## Maximum shift of a host atom, outward shift of the neighbours and maximum gap near the Fermi level across point defects in crystals that contain silicon

This table holds maximum shift of a host atom, outward shift of the neighbours and maximum gap near the Fermi level for 15 point defects in crystals that contain silicon. The values come from PBE calculations in VASP.

| crystal | crystal structure | defect | max. shift of a host atom (Å) | mean outward shift of neighbours (Å) | max. gap near the Fermi level (eV) |
|---|---|---|---|---|---|
| CrSiTe3 | – | Cr-on-Si antisite, sheet, cell of 30 atoms | 0.49 | -0.07 | 0.26 |
| Cd3SiO5 | P4/nmm | O vacancy (1-fold site), cell of 35 atoms | 0.49 | -0.49 | 1.16 |
| K6Si2O7 | P2_1/c | K vacancy (site 2 of 3), cell of 29 atoms | 0.47 | 0.17 | 3.62 |
| SiO2 | C2 | O vacancy (site 3 of 5), cell of 23 atoms | 0.39 | -0.21 | 4.73 |
| ZrSiO4 | I4_1/a | Si-on-Zr antisite, cell of 24 atoms | 0.37 | -0.05 | 3.05 |
| Si2Ge3SnN8 | Pm | Ge vacancy (site 1 of 3), cell of 27 atoms | 0.33 | -0.01 | 1.06 |
| SiC | P6_3mc | Si vacancy (site 1 of 2), cell of 31 atoms | 0.26 | 0.23 | 0.75 |
| HfSi2SnO8 | I-4m2 | O vacancy (2-fold site), cell of 35 atoms | 0.25 | -0.23 | 1.05 |
| HfSiC2 | R3m | Hf vacancy, cell of 27 atoms | 0.22 | 0.01 | 0.33 |
| ZnSiO3 | Imm2 | Zn vacancy, cell of 29 atoms | 0.21 | 0.10 | 2.64 |
| Mg2SiGeO6 | R3 | Ge-on-Mg antisite (site 1 of 2), cell of 40 atoms | 0.15 | 0.11 | 2.56 |
| Ti5SiN8 | I-4 | Si-on-Ti antisite (site 1 of 2), cell of 28 atoms | 0.15 | -0.15 | 1.15 |
| Mg8SiGe3 | Pm-3m | Mg vacancy, cell of 23 atoms | 0.14 | 0.03 | 0.22 |
| Si2GeN4 | I-42d | N vacancy, cell of 27 atoms | 0.11 | -0.06 | 1.01 |
| Si3Ge3N8 | P31c | N vacancy (next to 3 Si), cell of 27 atoms | 0.06 | -0.05 | 2.23 |

The O vacancy in SiO2 has the largest maximum gap near the Fermi level in the table (4.73 eV), and the Mg vacancy in Mg8SiGe3 has the smallest (0.22 eV). Across these entries, maximum shift of a host atom and maximum gap near the Fermi level vary without a clear connection.